**Table of minimum optical phonon frequency, mean nearest-neighbour distance and maximum zone-centre phonon frequency without LO shift for crystals of space group P-3m1**

Using SevenNet 0.13.0 at the SevenNet-0 level, we calculated the minimum optical phonon frequency, mean nearest-neighbour distance and maximum zone-centre phonon frequency without LO shift of 11 crystals of space group P-3m1. The results are tabulated below.

| crystal | min. optical phonon at Γ (cm⁻¹) | mean nearest-neighbour distance (Å) | max. phonon at Γ, no LO shift (cm⁻¹) |
|---|---|---|---|
| Mg2SnSe3 | 37.34 | 2.8189 | 273.4 |
| ScGaAu2S4 | 26.99 | 2.3788 | 358.1 |
| Sr3Hf2PbO9 | −141.84 | 2.2439 | 811.5 |
| Li2ScAlO4 | −156.95 | 1.8539 | 895.3 |
| Zr2GeO6 | −166.92 | 2.0927 | 585.9 |
| SrCd2Sb2 | 34.78 | 3.0245 | 122.5 |
| Ni3IrSi2 | 66.68 | 2.3731 | 373.1 |
| Mg2ZnO3 | 133.09 | 2.1303 | 594.1 |
| Zn6SeSO4 | 34.76 | 2.2579 | 430.8 |
| Si2Ge | 78.71 | 2.3797 | 392.6 |
| Zr2HfS6 | 63.05 | 2.6961 | 268.6 |

Sorting the table by maximum zone-centre phonon frequency without LO shift shows the mean nearest-neighbour distance generally decreasing, with some exceptions. The tendency does not hold for Sr3Hf2PbO9 and Zr2GeO6. The maximum zone-centre phonon frequency without LO shift is 811.5 cm⁻¹ for Sr3Hf2PbO9 and 585.9 cm⁻¹ for Zr2GeO6, while the mean nearest-neighbour distance is 2.2439 Å and 2.0927 Å respectively, so the mean nearest-neighbour distance of Sr3Hf2PbO9 is larger. SrCd2Sb2 tops the table for mean nearest-neighbour distance with 3.0245 Å, while Li2ScAlO4 comes last with 1.8539 Å. Imaginary phonon frequencies are listed as negative numbers. Where one appears, the structure is unstable in the form calculated.